For 9 crystals of space group P4/nmm, the elastic constant C13, transverse speed of sound, shear modulus and basal-plane phonon-limited resistivity at 300 K below were calculated with PBEsol using the unnamed plane-wave code.

```
crystal,C13 (GPa),transverse speed of sound (km/s),shear modulus (GPa),basal-plane phonon-limited resistivity at 300 K (μΩ cm)
NiPtGe,167.41,1.760,41.7,11
LaRuC,36.42,2.159,34.6,72
V2Pd,172.68,2.507,53.6,18
ZrAg,100.66,2.509,53.7,14
TiCuW,130.07,2.841,92.1,11
ZrNiGe2,100.20,3.179,78.5,22
ZrCoGe2,101.45,3.320,86.5,19
ZrHfN2,115.79,3.948,166.0,12
HfTiC2,108.28,4.444,184.2,22
```

A higher elastic constant C13 tends to go with a lower basal-plane phonon-limited resistivity at 300 K. The tendency fails for V2Pd compared with TiCuW: elastic constant C13 172.68 GPa against 130.07 GPa, yet basal-plane phonon-limited resistivity at 300 K 18 μΩ cm against 11 μΩ cm, so its basal-plane phonon-limited resistivity at 300 K is higher despite its higher elastic constant C13.